### Calculated values: mean nearest-neighbour distance, maximum zone-centre phonon frequency without LO shift, Young's modulus and transverse speed of sound of crystals that contain arsenic

The following table gives calculated mean nearest-neighbour distance, maximum zone-centre phonon frequency without LO shift, Young's modulus and transverse speed of sound for 8 crystals that contain arsenic. The calculations used PBEsol as implemented in the unnamed plane-wave code.

| crystal | structure | mean nearest-neighbour distance (Å) | max. phonon at Γ, no LO shift (cm⁻¹) | Young's modulus (GPa) | transverse speed of sound (km/s) |
|---|---|---|---|---|---|
| Bi4AsIO4 | C2/m | 2.442 | 458.43 | 93.7 | 2.0 |
| Sn2As2O7 | Fd-3m | 2.089 | 742.28 | 197.9 | 3.5 |
| Ga6SbAs5 | P3m1 | 2.462 | 266.37 | 96.5 | 2.7 |
| ScAs | rock salt | 2.705 | 248.48 | 142.1 | 3.4 |
| Ga2InAsN2 | P3m1 | 2.096 | 598.40 | 119.7 | 2.7 |
| Ga2In4As3N3 | P3m1 | 2.212 | 573.16 | 72.5 | 2.1 |
| Al2In2BiAs3 | Amm2 | 2.556 | 334.12 | 68.1 | 2.2 |
| Al3As2P | Imm2 | 2.400 | 417.01 | 105.7 | 3.6 |

In most pairs of crystals, the one whose mean nearest-neighbour distance is larger has the lower maximum zone-centre phonon frequency without LO shift. Take Bi4AsIO4 and Al3As2P. The mean nearest-neighbour distance of Bi4AsIO4 is larger, 2.442 Å against 2.400 Å, but its maximum zone-centre phonon frequency without LO shift, 458.43 cm⁻¹, is higher than that of Al3As2P, 417.01 cm⁻¹. ScAs shows the largest mean nearest-neighbour distance in the table (2.705 Å), while Sn2As2O7 shows the smallest mean nearest-neighbour distance (2.089 Å). The results say nothing about whether all of these crystals can be produced, and some are purely hypothetical.